**Crystals that contain selenium, calculated elastic constant C33, elastic constant C12 and maximum zone-centre phonon frequency without LO shift**

For 16 crystals that contain selenium, the elastic constant C33, elastic constant C12 and maximum zone-centre phonon frequency without LO shift were calculated with PET-MAD-S 1.6 in UPET 0.3.1 and are given in the table.

```
crystal      structure  C33 (GPa)  C12 (GPa)  max. phonon at Γ, no LO shift (cm⁻¹)
Bi2SeO2         I4/mmm     118.47      70.57                                426.27
LiAlCd2Se4       I-42m      56.08      31.44                                350.85
InCuSeS            R3m      97.18      46.21                                346.54
Li2GePbSe4         I-4      40.36      23.53                                327.92
Hf4Te3SeS4         R3m      71.23      25.04                                319.91
Mg3Te2Se          P3m1      68.01      28.14                                312.35
MgZn4Te3Se2      I-4m2      68.47      22.03                                310.86
Cd6SeS5           P3m1      87.47      51.93                                298.90
V2Se5           I4/mmm      51.45      92.16                                291.27
LaYNi2Se6       P4/mmm     109.24     384.57                                283.57
Cd5TeSe2S2        I4mm      69.51      42.59                                261.60
Hg5SeS4          I-4m2      60.61      34.43                                249.82
Zn3CdTe2Se2       P3m1      99.55      33.20                                222.53
ZnHg4Se5         I-4m2      65.14      28.12                                197.02
CdSnTeSe          P3m1      40.79      50.40                                152.40
HgSnTeSe        P4/mmm      72.75      49.70                                112.63
```

Maximum zone-centre phonon frequency without LO shift does not follow elastic constant C12 in any clear way across these crystals.